The density, c-axis lattice thermal conductivity at 300 K and volume per atom of 10 crystals of space group P4/nmm are shown below. They were computed with UPET 0.3.1 at the PET-OMat-S+D3(BJ) level.

| crystal | density (g/cm³) | c-axis lattice thermal conductivity at 300 K (W/(m K)) | volume per atom (Å³) |
|---|---|---|---|
| KMgSb | 3.3 | 1.79 | 30.7 |
| LaSF | 5.6 | 4.69 | 18.7 |
| NaMgSb | 3.6 | 1.70 | 26.2 |
| RbCdP | 4.7 | 1.44 | 26.8 |
| RbMgSb | 3.9 | 1.69 | 32.9 |
| KCdP | 4.1 | 1.63 | 24.9 |
| CsMgSb | 4.4 | 0.94 | 35.2 |
| LaSCl | 4.9 | 2.62 | 23.1 |
| KLiSe | 3.0 | 2.65 | 23.3 |
| CsCdP | 5.3 | 0.95 | 29.0 |

The volume per atom and the c-axis lattice thermal conductivity at 300 K tend to move in opposite directions. A larger volume per atom usually goes with a lower c-axis lattice thermal conductivity at 300 K. Compare KMgSb and KCdP. The volume per atom is 30.7 Å³ for KMgSb and 24.9 Å³ for KCdP. The c-axis lattice thermal conductivity at 300 K is 1.79 W/(m K) for KMgSb and 1.63 W/(m K) for KCdP. So KMgSb has the larger volume per atom but the higher c-axis lattice thermal conductivity at 300 K. The mean volume per atom is 31.2 Å³ for the 4 crystals that contain antimony. It is 24.3 Å³ for the rest.